Computed maximum atomic spin moment, work function and surface energy for a set of films with (10-10) faces

For 6 films with (10-10) faces, the maximum atomic spin moment, work function and surface energy were calculated with LDA. The program used was VASP. The table below shows the results.

| crystal | crystal structure | film | max. spin moment of an atom (μB) | work function (eV) | surface energy (J/m²) |
|---|---|---|---|---|---|
| SmTe(10-10) | NiAs type | 7.6 Å | 5.61 | 3.94 | 0.7 |
| NiPt(10-10) | R-3m | 3.8 Å | 0.79 | 5.62 | 2.4 |
| NiPd(10-10) | R-3m | 3.8 Å | 0.87 | 5.29 | 2.3 |
| CoPd(10-10) | P-3m1 | 9.1 Å | 1.80 | 5.37 | 2.0 |
| CrSb(10-10) | NiAs type | 6.7 Å | 2.57 | 4.90 | 1.4 |
| RbFeMo2O8(10-10) | P-3m1 | 4.9 Å | 0.57 | 4.99 | 2.0 |

Among these crystals, the surface energy ranges from 0.7 J/m² for SmTe(10-10) to 2.4 J/m² for NiPt(10-10). In general, the surface energy is higher where the work function is larger, although there are exceptions. Compare CoPd(10-10) and NiPd(10-10). CoPd(10-10) has the larger work function, 5.37 eV against 5.29 eV. Its surface energy, however, is lower: 2.0 J/m² against 2.3 J/m².